The values in the following table are the density and lattice parameter a of 8 crystals of space group Pm-3n. I obtained them from TPSS calculations carried out in VASP 6.6.1. The column of mean atomic mass needs no calculation, since the formula fixes it.

| crystal | density (g/cm³) | mean atomic mass (u) | a (Å) |
|---|---|---|---|
| PtW3 | 19.94 | 186.7 | 4.992 |
| TaMo3 | 11.80 | 117.2 | 5.091 |
| Nb3Al | 7.33 | 76.4 | 5.174 |
| Nb3Pt | 11.27 | 118.4 | 5.187 |
| Nb3Sb | 9.00 | 100.1 | 5.286 |
| TaNb3 | 10.29 | 114.9 | 5.295 |
| Nb3In | 8.71 | 98.4 | 5.313 |
| Hf3Pt | 15.71 | 182.6 | 5.365 |

Of the crystals listed, Hf3Pt has the largest lattice parameter a, 5.365 Å, and PtW3 the smallest, 4.992 Å. Between lattice parameter a and density there is no evident link in these data.